Below are maximum atomic spin moment, distance to the site's neighbours and maximum gap near the Fermi level of 6 point defects in crystals that contain selenium. We calculated them with Quantum ESPRESSO at the PBEsol level.

| crystal | crystal structure | defect | max. spin moment of an atom (μB) | mean distance to neighbours (Å) | max. gap near the Fermi level (eV) |
|---|---|---|---|---|---|
| CdSeO3 | Pnma | 25% Sb | 0.1 | 1.938 | 2.0 |
| VTl3Se4 | I-43m | 6.25% P | 0.2 | 2.249 | 1.2 |
| Bi2SeO2 | I4/mmm | N-doped, cell of 25 atoms | 0.2 | 2.255 | 0.6 |
| Al2CdSe4 | spinel | 3.12% As | 0.1 | 2.535 | 1.1 |
| RbLiSe | P4/nmm | Pt-doped, cell of 24 atoms | 0.4 | 2.636 | 0.7 |
| NbSe2Br2 | – | Ti-doped, sheet, cell of 30 atoms | 0.3 | 2.700 | 0.5 |

- Of all entries, Ti-doped NbSe2Br2 has the largest distance to the site's neighbours, 2.700 Å. CdSeO3 with 25% Sb has the smallest one, 1.938 Å.
- Where the distance to the site's neighbours is larger, the maximum gap near the Fermi level is usually smaller.
- Al2CdSe4 with 3.12% As and N-doped Bi2SeO2 go against this tendency. Al2CdSe4 with 3.12% As has the larger distance to the site's neighbours (2.535 Å against 2.255 Å), but its maximum gap near the Fermi level is larger (1.1 eV against 0.6 eV).